# Table of band gaps: crystals of space group Pm

Calculated with mBJ in VASP, the band gaps of 11 crystals of space group Pm are listed here. Structures come from an earlier relaxation with PBEsol. The mean atomic mass column follows directly from each formula.

| crystal | band gap (eV) | mean atomic mass (u) |
|---|---|---|
| Al3GaO6 | 5.12 | 25 |
| GaAl3N4 | 4.66 | 26 |
| Al3InO6 | 3.90 | 29 |
| HfSi4GeN8 | 3.92 | 34 |
| KInH2S2 | 0.51 | 37 |
| SiGe2Sn3N8 | 1.97 | 46 |
| Fe2TeSeS2 | 0.76 | 64 |
| WPbO5 | 1.46 | 67 |
| ZnCdCu4Si2Se8 | 1.22 | 70 |
| Na2Sb2TeSe3 | 1.18 | 82 |
| AlGa3BiAs3 | 0.00 | 84 |

The band gap is largest for Al3GaO6 and smallest for AlGa3BiAs3. Broadly, mean atomic mass falls as band gap rises. An exception is WPbO5. Its band gap, 1.46 eV, is larger than that of KInH2S2, 0.51 eV, but its mean atomic mass, 67 u, is higher than the 37 u of KInH2S2. The 4 crystals that contain aluminium have a mean band gap of 3.42 eV, the others one of 1.57 eV.